### Calculated outward shift of the neighbours, defect formation energy and maximum shift of a host atom for nitrogen vacancies in crystals that contain nitrogen

Below you will find 12 nitrogen vacancies in crystals that contain nitrogen with their outward shift of the neighbours, defect formation energy and maximum shift of a host atom, all of them computed with r2SCAN in VASP 6.6.1.

| crystal | crystal structure | defect | mean outward shift of neighbours (Å) | defect formation energy (eV) | max. shift of a host atom (Å) |
|---|---|---|---|---|---|
| Si3Ge3N8 | R-3m | N vacancy (next to 3 Ge and 1 Si), cell of 27 atoms | 0.00 | 4.24 | 0.030 |
| HfTi2N3 | P-3m1 | N vacancy (next to 6 Ti), cell of 23 atoms | 0.07 | 3.28 | 0.067 |
| Si3N4 | P6_3/m | N vacancy (site 2 of 2), cell of 41 atoms | -0.08 | 6.37 | 0.079 |
| Zr2Hf2TiN5 | C2/m | N vacancy (next to 2 Hf, 1 Ti and 3 Zr), cell of 29 atoms | 0.05 | 3.72 | 0.080 |
| Ti8N5 | P-4m2 | N vacancy (site 3 of 4), cell of 25 atoms | 0.02 | 0.22 | 0.101 |
| ScAlInN3 | P3m1 | N vacancy (next to 3 In and 1 Sc), cell of 47 atoms | -0.09 | 1.98 | 0.114 |
| TiVCN | P4/mmm | N vacancy, cell of 31 atoms | 0.09 | 2.73 | 0.120 |
| Ga3In2N5 | R3m | N vacancy (site 3 of 5), cell of 29 atoms | -0.10 | 1.50 | 0.167 |
| Sc2AlIn3N6 | Pm | N vacancy (next to 2 Al, 3 In and 1 Sc), cell of 23 atoms | 0.03 | 2.89 | 0.195 |
| Y3AlN4 | P-43m | N vacancy, cell of 31 atoms | 0.24 | 3.31 | 0.242 |
| Si5Ge7N16 | P1 | N vacancy (site 14 of 16), cell of 27 atoms | -0.08 | 3.96 | 0.263 |
| GaBN2 | P3m1 | N vacancy (next to 3 B and 1 Ga), cell of 35 atoms | 0.12 | 4.22 | 0.429 |

I don't see a clear connection between the outward shift of the neighbours and the maximum shift of a host atom in these results. The smallest outward shift of the neighbours belongs to the N vacancy in Ga3In2N5, at -0.10 Å. The largest belongs to the N vacancy in Y3AlN4, at 0.24 Å. Taking the 3 crystals that contain indium on their own, their outward shift of the neighbours averages -0.05 Å, against 0.05 Å for the rest.